A table of density and elastic constant C12 for crystals with the Heusler structure

The table below lists the density and elastic constant C12 of 14 crystals with the Heusler structure, all calculated with PBEsol in VASP 6.6.1.

```
crystal  density (g/cm³)  C12 (GPa)
ZrZnIr2            14.57        192
FeRu2Pb            12.70        172
LiRuPb2            11.55         81
RuWSi2             10.77        190
NiAg2Ru            10.71        174
YCu2Pb              9.53         71
Co2NiGe             9.48        220
Ac2ZnGe             8.73         41
MgCdAg2             8.19         82
TiZnNi2             7.89        164
MgScAg2             6.42         72
Mg2AgSb             5.52         40
NaLi2Pb             4.84         18
Ca2LiTl             4.39         21
```

Looking down the column, ZrZnIr2 has the highest density in the table (14.57 g/cm³), while Ca2LiTl has the lowest (4.39 g/cm³). As a general pattern, the density tends to be higher where the elastic constant C12 is higher. Some crystals may not follow it. Exceptions do occur, such as Co2NiGe compared with FeRu2Pb. With 220 GPa against 172 GPa, Co2NiGe has the higher elastic constant C12, but its density (9.48 g/cm³) is lower than that of FeRu2Pb (12.70 g/cm³).